**Band gaps for a set of crystals of four elements**

The table below gives the band gaps of 11 crystals of four elements, calculated with PBEsol in ABINIT. The crystal structures had been relaxed beforehand with LDA. The column for mean atomic mass requires no calculation, since it follows from the formula.

| crystal | structure | mean atomic mass (u) | band gap (eV) |
|---|---|---|---|
| Cs2LiSbI6 | P4/mmm | 116 | 0.0 |
| Ba4Zr3TaO12 | Im-3m | 60 | 0.0 |
| Cs2LiSbBr6 | P4/mmm | 87 | 0.0 |
| Cd4TeSe2S | Pm | 96 | 0.4 |
| Cd4Te2SeS | Pmm2 | 102 | 0.5 |
| Ba2TaSbO6 | Fm-3m | 67 | 1.6 |
| K2TaNbO6 | P4/mmm | 45 | 1.6 |
| BaSrTi2O6 | Fm-3m | 42 | 1.8 |
| AlGaIn2O6 | P-6m2 | 42 | 2.0 |
| YSc2InO6 | R3 | 39 | 3.8 |
| BaCaCl2F2 | P4mm | 48 | 4.9 |

The band gap and the mean atomic mass tend to move in opposite directions: crystals with a larger band gap mostly show a lower mean atomic mass. An exception can be seen in Cd4Te2SeS, whose band gap (0.5 eV) is larger than that of Ba4Zr3TaO12 (0.0 eV), while its mean atomic mass (102 u) is higher than that of Ba4Zr3TaO12 (60 u).